Scope: 14 crystals of four elements. Quantities: maximum zone-centre phonon frequency without LO shift, mean nearest-neighbour distance and Debye temperature. All were calculated with PET-OMat-S in UPET.

```
crystal     structure  max. phonon at Γ, no LO shift (cm⁻¹)  mean nearest-neighbour distance (Å)  elastic Debye temperature (K)
Li2MnCo3O8        R3m                                635.08                               1.8960                         552.83
ScAl2GaN4         R3m                                737.75                               2.1002                         827.41
Sr2TiCrO6      P4/mmm                                612.05                               2.1116                         612.49
Be3CdSeS3         R3m                                606.20                               2.1885                         415.96
Co2NiPtSi4         Pm                                438.12                               2.3086                         455.52
Ti2V2NiSi3         Pm                                441.45                               2.4274                         549.22
V2MnCoSb2         R3m                                293.42                               2.4775                         365.19
Mn3AuIrMo3         Pm                                257.40                               2.5279                         375.58
Li4NiPdAs4       C2/m                                337.12                               2.5479                         273.28
MnFeCoSn        F-43m                                248.08                               2.5819                         393.58
Al3GaSb3As        R3m                                347.07                               2.6119                         285.55
NiAuSnSb         P3m1                                210.45                               2.6635                         220.25
CuAuPtRu         Pmm2                                195.07                               2.6820                         255.92
RhRu3W2Mo2         Pm                                225.05                               2.7245                         334.86
```

In most cases, a higher Debye temperature goes with a smaller mean nearest-neighbour distance. Compare Ti2V2NiSi3 and Be3CdSeS3. Debye temperature: 549.22 K and 415.96 K. Mean nearest-neighbour distance: 2.4274 Å and 2.1885 Å. So Ti2V2NiSi3 has the higher Debye temperature but the larger mean nearest-neighbour distance.

MnFeCoSn and V2MnCoSb2 are another exception. MnFeCoSn has the higher Debye temperature (393.58 K against 365.19 K), but its mean nearest-neighbour distance is larger (2.5819 Å against 2.4775 Å). For crystals that contain gold (3 of them), the average Debye temperature is 283.92 K. For the others it is 460.54 K. The Debye temperature of ScAl2GaN4 is the highest in the set (827.41 K). The Debye temperature of NiAuSnSb is the lowest (220.25 K). Not every crystal here is known to be possible to make. Some exist only on paper. Calculations of this kind do not settle that.